Results: lattice parameter c, volume per atom and minimum direct gap for crystals of the NiAs type

I ran r2SCAN+rVV10 calculations in VASP for 8 crystals of the NiAs type and collected their lattice parameter c, volume per atom and minimum direct gap in the table below.

| crystal | c (Å) | volume per atom (Å³) | minimum direct gap (eV) |
|---|---|---|---|
| PbTe | 7.8984 | 34.7 | 0.41 |
| MgTe | 6.8357 | 26.0 | 2.76 |
| BaO | 6.5900 | 20.2 | 2.87 |
| CdS | 6.4343 | 20.4 | 1.26 |
| YN | 5.9625 | 14.9 | 0.66 |
| ScN | 5.4968 | 11.7 | 0.35 |
| BeS | 5.2457 | 12.3 | 4.04 |
| BN | 4.0004 | 5.4 | 5.67 |

Of all entries, PbTe comes out with the largest lattice parameter c (7.8984 Å). The smallest lattice parameter c is that of BN, at 4.0004 Å. On the whole, the lattice parameter c is larger where the volume per atom is larger.

CdS and BaO go against this. CdS has the larger volume per atom of the two, 20.4 Å³ compared with 20.2 Å³, but its lattice parameter c, 6.4343 Å, is smaller than the 6.5900 Å of BaO. Averaged over the 3 crystals that contain nitrogen, the lattice parameter c is 5.1532 Å. For the rest it is 6.6008 Å.